In the unnamed code, with PBEsol, the distance to the site's neighbours, maximum gap near the Fermi level and change in volume per atom were calculated for 8 point defects in crystals that contain copper, and the table reports the results.

```json
[
  {"crystal": "LaYCuAuO4", "crystal structure": "P-6m2", "defect": "Ag-doped, cell of 48 atoms", "mean distance to neighbours (Å)": 1.988, "max. gap near the Fermi level (eV)": 2.337, "change in volume (%)": 0.593},
  {"crystal": "BaYCuS3", "crystal structure": "Cmcm", "defect": "Zn-doped, cell of 36 atoms", "mean distance to neighbours (Å)": 2.331, "max. gap near the Fermi level (eV)": 1.063, "change in volume (%)": 0.492},
  {"crystal": "AlGaCu2O4", "crystal structure": "C2/m", "defect": "Cd-doped, +2.4% biaxial strain in the (10-10) plane, cell of 32 atoms", "mean distance to neighbours (Å)": 2.173, "max. gap near the Fermi level (eV)": 0.902, "change in volume (%)": 3.210},
  {"crystal": "CuP2", "crystal structure": "P2_1/c", "defect": "Zn-doped, cell of 24 atoms", "mean distance to neighbours (Å)": 2.419, "max. gap near the Fermi level (eV)": 0.695, "change in volume (%)": 1.131},
  {"crystal": "CdCu2GeS4", "crystal structure": "Pmn2_1", "defect": "Bi-doped, cell of 32 atoms", "mean distance to neighbours (Å)": 2.617, "max. gap near the Fermi level (eV)": 0.609, "change in volume (%)": 3.216},
  {"crystal": "Mg2GaCuSe4", "crystal structure": "I-42m", "defect": "Cl-doped, cell of 40 atoms", "mean distance to neighbours (Å)": 2.652, "max. gap near the Fermi level (eV)": 0.575, "change in volume (%)": 0.874},
  {"crystal": "CdCu2SnSe4", "crystal structure": "I-42m", "defect": "Bi-doped, cell of 32 atoms", "mean distance to neighbours (Å)": 2.757, "max. gap near the Fermi level (eV)": 0.252, "change in volume (%)": 1.218},
  {"crystal": "CdCuAgSiSe4", "crystal structure": "I-4", "defect": "Zn-doped, cell of 32 atoms", "mean distance to neighbours (Å)": 2.523, "max. gap near the Fermi level (eV)": 0.230, "change in volume (%)": -1.274}
]
```

Among these crystals, Ag-doped LaYCuAuO4 has the largest maximum gap near the Fermi level, at 2.337 eV, while Zn-doped CdCuAgSiSe4 has the smallest, at 0.230 eV. In general, a larger distance to the site's neighbours goes with a smaller maximum gap near the Fermi level in this table. The tendency does not hold for Cl-doped Mg2GaCuSe4 and Zn-doped CdCuAgSiSe4. Of the two, Cl-doped Mg2GaCuSe4 has the larger distance to the site's neighbours (2.652 Å against 2.523 Å), while its maximum gap near the Fermi level is larger: 0.575 eV against 0.230 eV. Of the entries, 3 contain selenium, and their mean maximum gap near the Fermi level is 0.352 eV, compared with 1.121 eV for the remaining crystals.